Below are the surface energy, band gap and ionisation energy of 11 films with (010) faces that contain nitrogen. All values come from calculations with PBEsol in CP2K.

\begin{tabular}{lrrrrr}
\hline
crystal & crystal structure & film & surface energy (J/m²) & band gap (eV) & ionisation energy (eV) \\
\hline
HfWN2O2(010) & Pc & 5.0 Å & 0.5 & 2.4 & 7.595 \\
ZrSiN2F2(010) & Fdd2 & 4.9 Å & 1.0 & 2.6 & 6.427 \\
ZnSiN2(010) & Pna2\_1 & 9.4 Å & 2.2 & 2.5 & 6.204 \\
RbC2N3(010) & Pbcm & 9.8 Å & 0.1 & 4.4 & 6.163 \\
ZnGeN2(010) & Pna2\_1 & 9.6 Å & 1.8 & 1.7 & 6.120 \\
Ge2SiN4(010) & P2\_1/m & 4.5 Å & 2.4 & 0.5 & 5.980 \\
LaCN2Cl(010) & P2\_1/m & 8.0 Å & 0.7 & 3.4 & 5.584 \\
ScAlGaN3(010) & Imm2 & 6.5 Å & 1.1 & 1.9 & 4.601 \\
GeSnN2(010) & Ima2 & 11.5 Å & 1.1 & 0.6 & 4.449 \\
ScGaN2(010) & Pmc2\_1 & 5.9 Å & 1.7 & 1.6 & 3.814 \\
Y2ScAlN4(010) & C2/m & 4.9 Å & 2.5 & 0.5 & 3.285 \\
\hline
\end{tabular}

In general, a larger band gap goes with a lower surface energy in this table. With a band gap of 2.5 eV, ZnSiN2(010) exceeds GeSnN2(010) (0.6 eV) in this respect, yet the surface energy of ZnSiN2(010), 2.2 J/m², is higher than that of GeSnN2(010), 1.1 J/m². At 2.5 J/m², the surface energy of Y2ScAlN4(010) is the highest in the set. That of RbC2N3(010), 0.1 J/m², is the lowest.